**Band gap and effective hole mass across crystals that contain aluminium**

We calculate the band gap and effective hole mass of 8 crystals that contain aluminium with PBEsol, running VASP, and collect the results in this table. Before these calculations, we relax all crystal structures with r2SCAN. Unlike the other columns, the mean atomic mass follows from the formula rather than from the calculations.

```
crystal            band gap (eV)  mean atomic mass (u)  hole mass (mₑ)
AlInO3 (R-3c)               2.13                  38.0            2.00
Ba3AlPO7 (P6_3mc)           3.37                  48.5            1.35
Sc2AlN3 (C2/m)              0.37                  26.5            0.30
Al5InP6 (Cm)                1.30                  36.3            0.33
Al6SbAs3P2 (Cm)             1.37                  47.5            0.30
Al5InSbAs3P2 (P1)           1.19                  54.9            0.28
Al3InSb2P2 (R3m)            0.42                  62.7            0.21
Al3Ga4As7 (Cm)              1.00                  63.2            0.14
```

At 3.37 eV, the band gap of Ba3AlPO7 is the largest in the table. Sc2AlN3 sits at the other end with 0.37 eV. The effective hole mass and the band gap tend to rise together: a larger effective hole mass usually comes with a larger band gap. Sc2AlN3 and Al3Ga4As7 run against this tendency: Sc2AlN3 has the larger effective hole mass (0.30 mₑ against 0.14 mₑ), yet its band gap is smaller (0.37 eV against 1.00 eV).